### Computed density and mean nearest-neighbour distance of crystals of three elements

Here we have 15 crystals of three elements. Their density and mean nearest-neighbour distance were computed with PET-OMat-S+D3(BJ), using UPET. The mean atomic mass column is not a result of the calculations but follows from the formula.

```
crystal   structure  mean atomic mass (u)  density (g/cm³)  mean nearest-neighbour distance (Å)
YGaN2      I4_1/amd                  46.7            6.281                               2.0623
LaYSe3         Pnma                  92.9            5.614                               2.8290
InBiSe3        C2/m                 112.1            7.007                               2.7745
Hf2P2S        P-3m1                  90.2            8.547                               2.5585
Al2GaSb3       P3m1                  81.5            4.661                               2.6593
BiSb3Te6         Cm                 134.0            6.862                               3.0461
W2Se3S           Cm                 106.1            9.069                               2.4696
Al4Se3S        P3m1                  47.1            3.298                               2.4201
AlGa2As3      I-4m2                  65.2            4.730                               2.4569
AlCuTe2       I-42d                  86.4            5.357                               2.5749
NaAlTe2      I4/mcm                  76.3            4.610                               2.8325
Ga2AsP         P3m1                  61.3            4.729                               2.3958
Cd2HgSe3       P3m1                 110.4            6.326                               2.6567
HfSnO4       P4/mmm                  60.2            9.111                               2.1987
BiSeBr         Pnma                 122.6            6.960                               2.8581
```

On the whole, the mean atomic mass follows the mean nearest-neighbour distance: a crystal with a larger mean nearest-neighbour distance usually has a higher mean atomic mass. Look at NaAlTe2 and W2Se3S to see that the rule is not strict: NaAlTe2 has a larger mean nearest-neighbour distance (2.8325 Å against 2.4696 Å), but a lower mean atomic mass (76.3 u against 106.1 u). With mean nearest-neighbour distances of 2.8325 Å and 2.8581 Å, NaAlTe2 and BiSeBr are almost alike in this respect, yet their mean atomic masses differ clearly (76.3 u and 122.6 u). The mean nearest-neighbour distance runs from 2.0623 Å for YGaN2 up to 3.0461 Å for BiSb3Te6.